For 13 crystals of three elements, we calculated maximum atomic spin moments with HSE06 as implemented in the unnamed plane-wave code, and the results are collected below. The structures used here had already been relaxed with r2SCAN. The formula alone gives the mean atomic mass, so that column does not depend on the calculations.

| crystal | max. spin moment of an atom (μB) | mean atomic mass (u) |
|---|---|---|
| LiCoF4 (P2_1/c) | 1.777 | 24 |
| Ca2Mn2O5 (Pbam) | 3.202 | 30 |
| ZrNiF6 (Fm-3m) | 1.778 | 33 |
| Nb3VO8 (Cmmm) | 1.882 | 38 |
| FeSbO4 (Cmmm) | 4.074 | 40 |
| Cr2FeS4 (spinel) | 3.423 | 41 |
| SrNiO2 (Cmcm) | 1.701 | 45 |
| TaCrO4 (I4_1md) | 2.463 | 49 |
| CrIn2F4 (I4/mmm) | 2.936 | 51 |
| In2NiF4 (I4/mmm) | 1.757 | 52 |
| Fe4SiGe3 (R3) | 2.516 | 59 |
| TiAlAg2 (P4/mmm) | 1.194 | 73 |
| FePbO2 (Cmcm) | 1.881 | 74 |

Sorting the table by maximum atomic spin moment does not bring the mean atomic mass into any clear order. Nb3VO8 and FePbO2 have nearly the same maximum atomic spin moment (1.882 μB and 1.881 μB), but clearly different mean atomic masses: 38 u against 74 u.